### The volume per atom and density of crystals of space group P4/mmm from calculation

For 20 crystals of space group P4/mmm, the volume per atom and density listed in the table are results of calculations carried out with VASP 6.6.1 at the PBE level. The mean atomic mass given in the table is not a calculated result but follows directly from the chemical formula.

\begin{tabular}{lrrr}
\hline
crystal & volume per atom (Å³) & mean atomic mass (u) & density (g/cm³) \\
\hline
Ba & 61.1 & 137.33 & 3.73 \\
Rb2Hg & 60.9 & 123.84 & 3.38 \\
PrMo2 & 22.2 & 110.94 & 8.30 \\
GaSb & 25.1 & 95.74 & 6.33 \\
La2Zr2O & 33.6 & 95.25 & 4.71 \\
CsAs2 & 31.8 & 94.25 & 4.92 \\
Rb & 104.9 & 85.47 & 1.35 \\
NaCaI2 & 32.1 & 79.22 & 4.09 \\
NaNb3 & 18.7 & 75.43 & 6.68 \\
InP & 21.7 & 72.90 & 5.57 \\
LaH & 21.5 & 69.96 & 5.41 \\
Mg3HfCu & 22.1 & 62.99 & 4.73 \\
InFe2B & 14.6 & 59.33 & 6.75 \\
MgCd3O4 & 12.8 & 53.19 & 6.88 \\
VSi & 12.7 & 39.51 & 5.15 \\
Be3Te & 13.8 & 38.66 & 4.64 \\
SrVO3 & 11.6 & 37.31 & 5.36 \\
Al5O3 & 12.1 & 22.86 & 3.13 \\
TiH2Cl & 15.8 & 21.33 & 2.24 \\
KC8 & 8.5 & 15.02 & 2.93 \\
\hline
\end{tabular}

The densities do not follow the volumes per atom in any recognisable way across these crystals. Density follows directly from two quantities, the mean atomic mass and the volume per atom: dividing the former, in u, by the latter, in Å³, and multiplying by 1.6605 yields the density in g/cm³.